The table lists the layer spacing and ionisation energy of 15 sheets that contain hafnium, calculated with PBE+D3(BJ) in GPAW.

| crystal | form | layer spacing (Å) | ionisation energy (eV) |
|---|---|---|---|
| Zr2HfSe6 | 2 layers | 6.072 | 5.5 |
| HfS2 | parallel, S over Hf | 5.937 | 6.3 |
| HfSn2Se6 | 2 layers | 6.090 | 5.8 |
| HfSeS | 4 layers | 5.939 | 5.7 |
| HfPtS4 | 2 layers | 5.605 | 6.1 |
| Zr2HfSnSe8 | 2 layers | 6.108 | 5.6 |
| ZrHf2Se2S4 | 2 layers | 5.912 | 5.9 |
| HfSn3Se8 | 3 layers | 6.049 | 6.0 |
| ZrHf2Se3S3 | 2 layers | 5.952 | 5.7 |
| HfSnS4 | 2 layers | 5.841 | 6.5 |
| ZrHf2Se6 | 3 layers | 6.078 | 5.5 |
| Zr2Hf3S10 | 2 layers | 5.772 | 6.3 |
| ZrHfTiS6 | 2 layers | 5.692 | 6.2 |
| ZrHfSe4 | 4 layers | 6.061 | 5.4 |
| ZrHfSnSe6 | 2 layers | 6.132 | 5.7 |

Layer spacing and ionisation energy mostly move in opposite directions here. ZrHfSnSe6 runs against this: its layer spacing is larger than that of ZrHfSe4 (6.132 Å against 6.061 Å), but its ionisation energy is higher (5.7 eV against 5.4 eV). The tendency also fails for HfSnS4 and HfPtS4. Although the layer spacing of HfSnS4 is larger (5.841 Å against 5.605 Å), its ionisation energy is higher (6.5 eV against 6.1 eV for HfPtS4). ZrHfSnSe6 has the largest layer spacing in the table (6.132 Å), and HfPtS4 has the smallest (5.605 Å).